For 13 crystals of space group I4/mmm that contain copper, the density and net spin moment per atom were computed with PBEsol. The program used was VASP. The table summarises the results. We should point out that the mean atomic mass is simply obtained from the formula and was not calculated.

```
crystal,density (g/cm³),net moment per atom (μB),mean atomic mass (u)
Cs2CuO2,4.788,0.2,72.3
Pr2CuS4,5.579,0.5,67.7
Ti2Cu3,7.101,0.2,57.3
Ce2CuO4,7.495,0.2,58.3
Nd2CuO4,7.746,0.8,59.4
Co2Cu,7.883,1.1,60.5
Mn2Cu3,8.128,1.5,60.1
Gd2CuO4,8.370,2.0,63.1
Fe2CoCu,8.804,1.7,58.5
CoCu3,9.315,0.3,62.4
Ni2Cu2Rh,10.021,0.3,69.5
NiCu2Ru,10.100,0.4,71.7
Ni2Cu2Ir,12.425,0.2,87.3
```

A similar mean atomic mass does not imply a similar net spin moment per atom, as Ce2CuO4 (58.3 u, 0.2 μB) and Fe2CoCu (58.5 u, 1.7 μB) show. For the crystals listed, mean atomic mass and net spin moment per atom appear to be unrelated.